The lattice parameter a, minimum direct gap and density shown here for 8 crystals of space group R-3m that contain nitrogen were not measured but calculated, with optB88-vdW as implemented in SIESTA 5.4.2.

```json
[
  {"crystal": "CaCN2", "a (Å)": 3.69, "minimum direct gap (eV)": 4.3, "density (g/cm³)": 2.274},
  {"crystal": "MgCN2", "a (Å)": 3.28, "minimum direct gap (eV)": 4.6, "density (g/cm³)": 2.401},
  {"crystal": "SrCN2", "a (Å)": 3.98, "minimum direct gap (eV)": 4.2, "density (g/cm³)": 3.052},
  {"crystal": "SnCN2", "a (Å)": 3.91, "minimum direct gap (eV)": 1.7, "density (g/cm³)": 3.920},
  {"crystal": "Sr2BrN", "a (Å)": 3.92, "minimum direct gap (eV)": 2.1, "density (g/cm³)": 4.554},
  {"crystal": "Sr2NF", "a (Å)": 3.77, "minimum direct gap (eV)": 1.6, "density (g/cm³)": 4.574},
  {"crystal": "Sr2IN", "a (Å)": 4.00, "minimum direct gap (eV)": 2.1, "density (g/cm³)": 4.864},
  {"crystal": "InAlN2", "a (Å)": 3.12, "minimum direct gap (eV)": 1.9, "density (g/cm³)": 6.433}
]
```

The largest lattice parameter a in the table was found for Sr2IN (4.00 Å), the smallest for InAlN2 (3.12 Å). Within this set of crystals, the density and the lattice parameter a showed no clear connection.

The series MgCN2 3.28 Å, CaCN2 3.69 Å, SrCN2 3.98 Å showed a lattice parameter a that rose with each step down the group. The 4 crystals that contain strontium had a mean lattice parameter a of 3.92 Å, against 3.50 Å for the others.